**Minimum optical phonon frequency, band gap and maximum zone-centre phonon frequency without LO shift for crystals that contain oxygen**

This table collects calculated minimum optical phonon frequency, band gap and maximum zone-centre phonon frequency without LO shift for 14 crystals that contain oxygen, obtained with PBEsol as implemented in the unnamed plane-wave code.

| crystal | min. optical phonon at Γ (cm⁻¹) | band gap (eV) | max. phonon at Γ, no LO shift (cm⁻¹) |
|---|---|---|---|
| Mg2SiO4 (P-3m1) | 145 | 4.68 | 957 |
| Sr2ReGeO6 (P-3m1) | −84 | 0.00 | 647 |
| Al3Si5N9O (Pbcm) | −275 | 1.26 | 1248 |
| SrNb2PbO6 (P4/mmm) | −36 | 0.00 | 638 |
| NaNiO2 (R-3m) | 186 | 0.00 | 520 |
| SnPb3O (Pm-3m) | 32 | 0.00 | 93 |
| HfTiO4 (P2_1/m) | 20 | 3.54 | 982 |
| ZrTiO4 (Pmma) | −156 | 2.06 | 669 |
| TiSnO4 (Cmmm) | −105 | 1.72 | 761 |
| TeO2 (P2_12_12_1) | 56 | 2.91 | 776 |
| LaTaO4 (Pmn2_1) | 15 | 4.01 | 923 |
| LiNbO3 (C2/m) | 67 | 3.66 | 751 |
| Ta3NbO10 (Amm2) | 52 | 2.71 | 1004 |
| NiCuO2 (R-3m) | 142 | 0.00 | 654 |

Where the band gap is larger, the maximum zone-centre phonon frequency without LO shift is in most cases higher too. This does not hold for LiNbO3 and Al3Si5N9O. The band gap of LiNbO3 is larger (3.66 eV against 1.26 eV), while its maximum zone-centre phonon frequency without LO shift is lower (751 cm⁻¹ against 1248 cm⁻¹). LaTaO4 and Ta3NbO10 also depart from the tendency. The band gap of LaTaO4 is larger (4.01 eV versus 2.71 eV), but its maximum zone-centre phonon frequency without LO shift of 923 cm⁻¹ is lower than the 1004 cm⁻¹ of Ta3NbO10. Negative entries in this table stand for imaginary frequencies. A structure with such a mode is not stable in the form shown.